**Point defects in crystals that contain tin: calculated defect formation energy and maximum gap near the Fermi level**

The table lists the defect formation energy and maximum gap near the Fermi level of 10 point defects in crystals that contain tin, as calculated with PBE+D3(BJ) in Quantum ESPRESSO.

| crystal | crystal structure | defect | defect formation energy (eV) | max. gap near the Fermi level (eV) |
|---|---|---|---|---|
| GeSn2Se6 | C2/m | Se vacancy (next to 2 Ge and 1 Sn), cell of 26 atoms | 0.840 | 0.3 |
| SnSeS | P3m1 | S vacancy (site 2 of 4), cell of 35 atoms | 1.413 | 0.4 |
| Sn4SeS7 | Pm | S vacancy (site 7 of 7), cell of 23 atoms | 1.683 | 0.4 |
| SiSnSe2S2 | Pm | Se interstitial, cell of 25 atoms | 0.985 | 0.4 |
| Sn2Se3S | Pm | Se interstitial, cell of 25 atoms | 1.236 | 0.4 |
| MgZn2Sn3O6 | Pm | Sn vacancy (site 3 of 3), cell of 23 atoms | 1.945 | 0.6 |
| Sn4Se3S5 | Pm | Se-on-Sn antisite (site 3 of 4), cell of 24 atoms | 1.824 | 0.7 |
| Sn3SeS5 | P3m1 | Se-on-S antisite (site 1 of 5), cell of 36 atoms | 0.294 | 0.7 |
| SnS2 | CdI2 type | S-on-Sn antisite, +1% biaxial strain in the (0001) plane, cell of 27 atoms | 3.647 | 1.2 |
| Sn2I3Br | P3m1 | I-on-Br antisite, cell of 24 atoms | 0.285 | 1.7 |

Of all crystals listed, the I-on-Br antisite in Sn2I3Br has the largest maximum gap near the Fermi level (1.7 eV), while the Se vacancy in GeSn2Se6 has the smallest (0.3 eV). In this set of crystals, the defect formation energy does not follow the maximum gap near the Fermi level in any recognizable way. For the 7 crystals that contain selenium, the maximum gap near the Fermi level averages 0.5 eV. The other crystals average 1.2 eV. The energies listed are those of neutral defects, with the pure elements as the reservoir for exchanged atoms.